## Density and volume per atom of crystals of 5 elements, calculated values

For 10 crystals of 5 elements, the density and volume per atom given below were calculated at the MACE-MPA-0 level using MACE 0.3.16. The mean atomic mass is not a calculated result but follows directly from the chemical formula.

```
crystal               density (g/cm³)  mean atomic mass (u)  volume per atom (Å³)
HfMn3Fe3SiGe5 (P2)               8.38                 69.39                13.753
BaFePbBiO6 (F-43m)               8.13                 70.53                14.408
Zr2HfTiPb4O12 (Amm2)             8.12                 71.48                14.624
BaTiSnPbO6 (F-43m)               7.46                 60.71                13.508
Ba2Pd4SbAsP2 (I4mm)              7.00                 95.90                22.745
BaSrTiSnO6 (I-4)                 6.06                 48.75                13.364
ZnAl2Ga2CdO8 (Imm2)              5.47                 35.66                10.821
SrNbCrGeO6 (F-43m)               5.24                 40.11                12.723
BaCo2AsPO8 (R3)                  4.67                 37.62                13.392
Ba4Ge2TeSe4S3 (Pm)               4.52                 88.16                32.415
```

The table shows a tendency for volume per atom and mean atomic mass to increase together: where the volume per atom is larger, the mean atomic mass is mostly higher. The tendency does not hold for BaCo2AsPO8 compared with BaSrTiSnO6. Although the volume per atom of BaCo2AsPO8 is larger, 13.392 Å³ as opposed to 13.364 Å³, its mean atomic mass of 37.62 u is lower than the 48.75 u of BaSrTiSnO6. Of all entries, the volume per atom is largest for Ba4Ge2TeSe4S3, at 32.415 Å³, and smallest for ZnAl2Ga2CdO8, at 10.821 Å³.